Listed here are 11 crystals of three elements together with their band gap, volume per atom and density. The values come from sX-LDA calculations run in VASP. The mean atomic mass is not a result of the calculations. It follows directly from the formula.

```
crystal,structure,band gap (eV),mean atomic mass (u),volume per atom (Å³),density (g/cm³)
MnNiF6,R-3,4.097,28.45,11.0,4.31
Zr2PtS6,P-31m,1.592,63.32,21.5,4.90
Al2TeSe,P3m1,1.243,65.13,26.9,4.03
MgCuSb,half-Heusler,0.000,69.87,19.2,6.03
ZrPt2S6,P-31m,1.632,74.86,20.7,6.01
MgAgSb,half-Heusler,0.000,84.64,22.2,6.33
La3GaO,Pm-3m,0.000,100.49,24.4,6.83
La3YO,Pm-3m,0.000,104.33,26.9,6.43
ZnSnSb2,I-42d,0.402,106.90,30.6,5.79
In2TeSe,P3m1,0.470,109.05,31.6,5.74
La3InO,Pm-3m,0.000,109.51,25.5,7.14
```

Taking only the 3 crystals that contain lanthanum, the band gap averages 0.000 eV. The remaining crystals average 1.179 eV. Crystals with a higher density tend to have a smaller band gap. For ZrPt2S6 and Al2TeSe, the relation is reversed. The density of ZrPt2S6 is higher (6.01 g/cm³ against 4.03 g/cm³), but its band gap is larger (1.632 eV against 1.243 eV).